Crystals that contain gallium: band gaps

Using the unnamed code with r2SCAN+D3(BJ)-ATM, band gaps were computed for 10 crystals that contain gallium, and these values make up the table below. All geometries come from an earlier relaxation with r2SCAN. Keep in mind that the mean atomic mass follows from the formula alone.

```
crystal,structure,band gap (eV),mean atomic mass (u)
Ga4B3Sb7,R3m,0.00,83
Ga3Pd7,C2/m,0.00,95
Ga4In3Sb7,R3m,0.00,105
Ga3Sb2As,Imm2,0.33,88
Ga3Sb2P,Imm2,0.51,81
GaInS3,R3c,0.83,56
GaCd2AgSe4,I-42m,0.89,90
AlGa4As5,R3m,1.13,68
GaCd2AgSe2S2,Fmm2,1.18,78
AlGa2AsP2,P3m1,1.63,51
```

Splitting the table helps. For the 4 crystals that contain antimony, the mean band gap is 0.21 eV, and for the remaining ones it is 0.94 eV. If the rows are compared pairwise, the one with the higher mean atomic mass usually has the smaller band gap. Against the tendency, GaCd2AgSe4 combines a higher mean atomic mass than Ga4B3Sb7 (90 u against 83 u) with a band gap that is larger (0.89 eV against 0.00 eV). We find a further exception in GaCd2AgSe2S2 and GaInS3. Although GaCd2AgSe2S2 has the higher mean atomic mass of the two, 78 u compared with 56 u, its band gap (1.18 eV) is larger than that of GaInS3 (0.83 eV). Whether every one of these crystals can actually be made is not shown by such calculations. Some exist only on paper.